Here are 14 sulfur-doped crystals with their change in volume per atom and substitution energy. None of these numbers were measured. They come from PBE calculations run in the unnamed code.

| crystal | crystal structure | defect | change in volume (%) | substitution energy (eV) |
|---|---|---|---|---|
| AuBr | Fddd | S-doped, +2% biaxial strain in the (110) plane, cell of 32 atoms | −1.113 | 0.90 |
| GeSb2Te4 | R3m | S-doped, cell of 28 atoms | −0.371 | 0.02 |
| Au2PbP2 | Cmcm | S-doped, cell of 30 atoms | 0.194 | 1.01 |
| Ta2NbN3 | P-6 | S-doped, cell of 36 atoms | 2.780 | 3.32 |
| Sc4In3N7 | C2/m | S-doped, cell of 28 atoms | 4.050 | 0.97 |
| Si5Ge4Sn | Imm2 | S-doped, cell of 50 atoms | 0.342 | 1.24 |
| Zn2Cd2Te3Se | R3m | S-doped, cell of 32 atoms | −0.817 | 0.03 |
| Nb4AsP3 | Cc | S-doped, cell of 32 atoms | −0.164 | −0.13 |
| NaSnP | Cmc2_1 | S-doped, +1% biaxial strain in the (10-10) plane, cell of 24 atoms | 0.077 | −0.43 |
| Zr5C2N3 | R-3m | S-doped, cell of 40 atoms | 1.802 | 0.27 |
| Ge3N4 | Fd-3m | S-doped, cell of 28 atoms | 5.231 | 2.16 |
| Si3Ge3N8 | P-6 | S-doped, cell of 42 atoms | 3.282 | 3.90 |
| LaFe4P12 | Im-3 | S-doped, cell of 34 atoms | 0.044 | −0.29 |
| Mn3O4 | I4_1/amd | S-doped, cell of 28 atoms | 3.855 | 2.56 |

As a rule, the change in volume per atom goes up with the substitution energy. It is a tendency, not a law. S-doped AuBr and S-doped NaSnP go against the trend. The substitution energy is 0.90 eV for S-doped AuBr and −0.43 eV for S-doped NaSnP. But the change in volume per atom is −1.113 % for S-doped AuBr and 0.077 % for S-doped NaSnP, so it is smaller for S-doped AuBr. The same happens with S-doped Ta2NbN3 and S-doped Sc4In3N7. Of the two, S-doped Ta2NbN3 has the higher substitution energy (3.32 eV against 0.97 eV). Its change in volume per atom, though, is smaller: 2.780 % against 4.050 %.

Each defect is neutral. Its energy is given for atoms exchanged with the pure elements.